Data on mean nearest-neighbour distance and surface energy for films that contain silver

Calculations with MACE-MPA-0+D3(BJ) in MACE 0.3.16 give the mean nearest-neighbour distance and surface energy of 15 films that contain silver, collected in the table.

| crystal | crystal structure | film | mean nearest-neighbour distance (Å) | surface energy (J/m²) |
|---|---|---|---|---|
| Ag2O3(010) | Fdd2 | 9.6 Å | 2.0165 | 1.08 |
| RhAgO2(10-10) | P6_3/mmc | 13.2 Å | 2.0458 | 1.18 |
| NaSc2AgO4(010) | C2/m | 6.4 Å | 2.0545 | 1.51 |
| Ag2O(111) | Pn-3m | 8.1 Å | 2.0843 | 0.78 |
| In2Ag3BiO6(010) | C2/m | 5.1 Å | 2.0953 | 1.00 |
| LaAgO2(11-20) | P6_3/mmc | 7.7 Å | 2.1190 | 0.95 |
| NaAgO(110) | I4/mmm | 13.2 Å | 2.1612 | 0.56 |
| AgP2(001) | P2_1/c | 14.2 Å | 2.2640 | 1.20 |
| InAgS2(110) | I-42d | 6.2 Å | 2.4478 | 0.58 |
| AgBiS2(11-20) | R-3m | 4.0 Å | 2.5412 | 0.52 |
| InCdAgSe3(010) | Cm | 4.3 Å | 2.5701 | 0.40 |
| Ag2Se(100) | P2_12_12_1 | 9.0 Å | 2.5806 | 0.63 |
| CdAg2SiTe4(100) | I-42m | 12.5 Å | 2.6192 | 0.61 |
| AgCl(001) | rock salt | 14.0 Å | 2.7489 | 0.37 |
| RbHfAgTe3(010) | P2_1/m | 12.5 Å | 2.8906 | 0.52 |

In most cases, the surface energy is lower where the mean nearest-neighbour distance is larger. Compared with Ag2O(111), AgP2(001) has a larger mean nearest-neighbour distance, 2.2640 Å against 2.0843 Å, and nevertheless a higher surface energy, 1.20 J/m² against 0.78 J/m². Averaged over the 7 crystals that contain oxygen, the surface energy is 1.01 J/m². The remaining crystals average 0.60 J/m².